Computed distance to the site's neighbours, change in volume per atom and maximum gap near the Fermi level for point defects in crystals that contain boron

This table collects the distance to the site's neighbours, change in volume per atom and maximum gap near the Fermi level of 7 point defects in crystals that contain boron. Each value was calculated in VASP with r2SCAN.

```
crystal     crystal structure                      defect  mean distance to neighbours (Å)  change in volume (%)  max. gap near the Fermi level (eV)
Al5BN6                     R3  Ge-doped, cell of 48 atoms                             2.04                 3.384                               2.922
CsBe2BO3F2                R32  Cl-doped, cell of 36 atoms                             1.79                 3.216                               5.947
BN                zinc blende   F-doped, cell of 32 atoms                             1.86                 2.636                               3.177
BP                   wurtzite  Hg-doped, cell of 72 atoms                             2.32                 2.493                               0.769
CuBS2                   I-42d                      25% Zn                             2.31                 1.313                               1.736
GaB2As3                  Imm2                       10% C                             2.11                -0.319                               0.464
Ga2InBP4                 Pmm2                    12.5% Zn                             2.31                -0.451                               0.559
```

The maximum gap near the Fermi level ranges from 0.464 eV for GaB2As3 with 10% C to 5.947 eV for Cl-doped CsBe2BO3F2. In general, a larger change in volume per atom goes with a larger maximum gap near the Fermi level, although the trend is not strict. Ge-doped Al5BN6 and Cl-doped CsBe2BO3F2 run against this tendency. Ge-doped Al5BN6 has the larger change in volume per atom of the two (3.384 % and 3.216 %), while its maximum gap near the Fermi level is smaller (2.922 eV and 5.947 eV).